Below are the work function and net spin moment per atom of 9 films with (100) faces. The calculations used LDA as implemented in SIESTA 5.4.2. Structure relaxation was done separately, with PBEsol, before these runs.

| crystal | crystal structure | film | work function (eV) | net moment per atom (μB) |
|---|---|---|---|---|
| V2AlGa4(100) | – | 9 Å, Al at the surface | 4.1 | 0.1 |
| Fe2Ni3(100) | C2/m | 10.7 Å | 4.3 | 1.5 |
| VAl3(100) | I4/mmm | 5.6 Å | 4.3 | 0.1 |
| Mn2Sb(100) | P4/nmm | 3.9 Å | 4.3 | 2.2 |
| CaMnZn2(100) | P4/nmm | 4.0 Å | 2.0 | 0.8 |
| FeCoSi2(100) | P2_1 | 4.4 Å | 4.7 | 0.5 |
| Mn2Au5(100) | C2/m | 9.0 Å | 4.9 | 1.2 |
| FeCoNi(100) | I4mm | 6.1 Å | 4.3 | 1.7 |
| VMnO4(100) | Cmmm | 12.6 Å | 6.6 | 0.5 |

Sorting the rows by net spin moment per atom leaves the work function without any recognisable pattern. The work function is largest for VMnO4(100), at 6.6 eV, and smallest for CaMnZn2(100), at 2.0 eV.